The ionisation energy, minimum direct gap and electron affinity of single layers

The ionisation energy, minimum direct gap and electron affinity of 10 single layers are given in the table below. None of these values is measured: each was calculated with PBE0@PBE in GPAW. Before these calculations, the structures were relaxed using a different method, PBE.

```
crystal   ionisation energy (eV)  minimum direct gap (eV)  electron affinity (eV)
WMoTe4                      5.28                    2.207                    3.07
WSe2                        5.64                    2.675                    2.97
BiSb3Te6                    5.67                    1.884                    3.98
WMoSe4                      5.76                    2.678                    3.08
AuI                         5.98                    3.920                    2.26
GaN                         6.59                    4.474                    2.42
AlN                         6.61                    5.600                    1.83
BN                          7.02                    6.849                    0.69
WO2                         7.10                    3.267                    4.33
GaTeCl                      7.52                    3.850                    3.75
```

- Crystals whose minimum direct gap is larger mostly turn out to have a higher ionisation energy as well.
- GaN and WO2 are a case where the tendency fails, since GaN has the larger minimum direct gap (4.474 eV compared with 3.267 eV) but an ionisation energy that is lower (6.59 eV compared with 7.10 eV).
- AuI and GaTeCl have almost the same minimum direct gap (3.920 eV and 3.850 eV), but their ionisation energy differs clearly, at 5.98 eV and 7.52 eV.